## Density, formation energy and mean nearest-neighbour distance of crystals of space group C2/m

Here we list density, formation energy and mean nearest-neighbour distance for 19 crystals of space group C2/m. The calculations used MACE-MPA-0 and were run in MACE. The mean atomic mass is given by the formula of each crystal. It is not a result of the calculations.

```json
[
  {"crystal": "Ti3AlN4", "density (g/cm³)": 5.02, "mean atomic mass (u)": 28, "formation energy (eV/atom)": -1.568, "mean nearest-neighbour distance (Å)": 2.06},
  {"crystal": "Fe4Ni3", "density (g/cm³)": 8.18, "mean atomic mass (u)": 57, "formation energy (eV/atom)": 0.016, "mean nearest-neighbour distance (Å)": 2.45},
  {"crystal": "Ba2YCu5S6", "density (g/cm³)": 5.00, "mean atomic mass (u)": 62, "formation energy (eV/atom)": -1.107, "mean nearest-neighbour distance (Å)": 2.45},
  {"crystal": "Li2TaBiN4", "density (g/cm³)": 8.00, "mean atomic mass (u)": 57, "formation energy (eV/atom)": -0.271, "mean nearest-neighbour distance (Å)": 2.16},
  {"crystal": "Sn5Se3S2", "density (g/cm³)": 5.57, "mean atomic mass (u)": 89, "formation energy (eV/atom)": -0.422, "mean nearest-neighbour distance (Å)": 2.95},
  {"crystal": "Ta4Nb2N3", "density (g/cm³)": 12.85, "mean atomic mass (u)": 106, "formation energy (eV/atom)": -0.901, "mean nearest-neighbour distance (Å)": 2.16},
  {"crystal": "Cr2FeSe2S2", "density (g/cm³)": 5.08, "mean atomic mass (u)": 55, "formation energy (eV/atom)": -0.462, "mean nearest-neighbour distance (Å)": 2.47},
  {"crystal": "Pb5Te2Se3", "density (g/cm³)": 7.86, "mean atomic mass (u)": 153, "formation energy (eV/atom)": -0.508, "mean nearest-neighbour distance (Å)": 3.14},
  {"crystal": "SiGeSn2", "density (g/cm³)": 5.06, "mean atomic mass (u)": 85, "formation energy (eV/atom)": 0.076, "mean nearest-neighbour distance (Å)": 2.53},
  {"crystal": "Co2Ir", "density (g/cm³)": 13.86, "mean atomic mass (u)": 103, "formation energy (eV/atom)": 0.053, "mean nearest-neighbour distance (Å)": 2.55},
  {"crystal": "TaW3Si8", "density (g/cm³)": 9.65, "mean atomic mass (u)": 80, "formation energy (eV/atom)": -0.371, "mean nearest-neighbour distance (Å)": 2.62},
  {"crystal": "Al5Co2", "density (g/cm³)": 4.56, "mean atomic mass (u)": 36, "formation energy (eV/atom)": -0.298, "mean nearest-neighbour distance (Å)": 2.54},
  {"crystal": "Ta2Mo3", "density (g/cm³)": 12.93, "mean atomic mass (u)": 130, "formation energy (eV/atom)": -0.107, "mean nearest-neighbour distance (Å)": 2.72},
  {"crystal": "CoWMo2", "density (g/cm³)": 12.29, "mean atomic mass (u)": 109, "formation energy (eV/atom)": 0.179, "mean nearest-neighbour distance (Å)": 2.61},
  {"crystal": "TaNbRe2", "density (g/cm³)": 16.48, "mean atomic mass (u)": 162, "formation energy (eV/atom)": -0.177, "mean nearest-neighbour distance (Å)": 2.73},
  {"crystal": "TaAlN2O", "density (g/cm³)": 6.96, "mean atomic mass (u)": 50, "formation energy (eV/atom)": -1.476, "mean nearest-neighbour distance (Å)": 1.92},
  {"crystal": "NaAuO2", "density (g/cm³)": 7.33, "mean atomic mass (u)": 63, "formation energy (eV/atom)": -0.903, "mean nearest-neighbour distance (Å)": 2.15},
  {"crystal": "Rh2Ru5", "density (g/cm³)": 11.99, "mean atomic mass (u)": 102, "formation energy (eV/atom)": 0.078, "mean nearest-neighbour distance (Å)": 2.69},
  {"crystal": "Cd2As2O7", "density (g/cm³)": 5.06, "mean atomic mass (u)": 44, "formation energy (eV/atom)": -1.396, "mean nearest-neighbour distance (Å)": 1.82}
]
```

Among these crystals, the mean nearest-neighbour distance of Pb5Te2Se3 is largest, at 3.14 Å. The mean nearest-neighbour distance of Cd2As2O7 is smallest, at 1.82 Å. In most cases, the mean atomic mass is higher where the mean nearest-neighbour distance is larger. This is a tendency, not a rule. The trend does not hold for Al5Co2 and NaAuO2. Mean nearest-neighbour distance: 2.54 Å for Al5Co2, 2.15 Å for NaAuO2. Mean atomic mass: 36 u for Al5Co2, 63 u for NaAuO2. So Al5Co2 has the larger mean nearest-neighbour distance, but its mean atomic mass is lower. The mean nearest-neighbour distance is almost equal for TaNbRe2 and Rh2Ru5, at 2.73 Å and 2.69 Å. The mean atomic mass is not: 162 u for TaNbRe2, 102 u for Rh2Ru5.